**Net spin moment per atom, degree of spin polarisation near the Fermi level and volume per atom of crystals of space group P2/m that contain silver**

Consider the 8 crystals of space group P2/m that contain silver in the table below, whose net spin moment per atom, degree of spin polarisation near the Fermi level and volume per atom have been obtained from PBEsol calculations run in VASP. Unlike the other columns, the mean atomic mass needs no calculation of this kind, since it follows from the formula.

```
crystal     mean atomic mass (u)  net moment per atom (μB)  degree of spin polarisation (%)  volume per atom (Å³)
CoAgAu2Sn4                129.45                       0.0                                6                  20.6
Ni2AgAu                   105.56                       0.2                               60                  13.7
AlCo2Ag3                   78.08                       0.3                               63                  14.1
CoCuAg2                    84.55                       0.4                               66                  13.9
Cd2FeAgO4                  56.57                       0.5                               11                  12.4
Co2CuAg3                   84.17                       0.6                               67                  13.9
Co2CuAg                    72.32                       0.8                               70                  12.3
CoAg                       83.40                       0.8                               73                  13.7
```

As a rule, though not without exceptions, a larger volume per atom goes together with a smaller net spin moment per atom in this table. One exception is CoCuAg2 compared with Ni2AgAu. Its volume per atom of 13.9 Å³ exceeds the 13.7 Å³ of Ni2AgAu, while its net spin moment per atom of 0.4 μB is larger than the 0.2 μB of Ni2AgAu.